For 11 crystals of three elements, the volume per atom and density were obtained from PBEsol calculations carried out in VASP 6.6.1, and the results are compiled below. Unlike the other quantities, the mean atomic mass is fixed by the chemical formula and requires no calculation.

```
crystal,structure,mean atomic mass (u),volume per atom (Å³),density (g/cm³)
HfCo6Ge6,P6/mmm,74.5,12.69,9.7
Al2In3As5,I-4m2,77.3,25.97,4.9
LaTaO4,Cmmm,64.0,14.60,7.3
LaSnB12,P4/mmm,27.7,10.24,4.5
Si3Pb2C5,R3m,55.9,13.22,7.0
Si3GeC4,R3m,25.6,10.90,3.9
Si3C3N8,R-3m,16.6,6.76,4.1
LiSnN,P6_3mc,46.6,14.89,5.2
ZrPdPb2,P4/nmm,153.0,21.93,11.6
Nb2VN3,P-62m,46.5,9.92,7.8
NiAgO2,R-3m,49.6,11.10,7.4
```

In most cases, the mean atomic mass is higher where the volume per atom is larger. An exception is provided by LiSnN and HfCo6Ge6: LiSnN has the larger volume per atom (14.89 Å³ against 12.69 Å³), yet its mean atomic mass is lower (46.6 u against 74.5 u).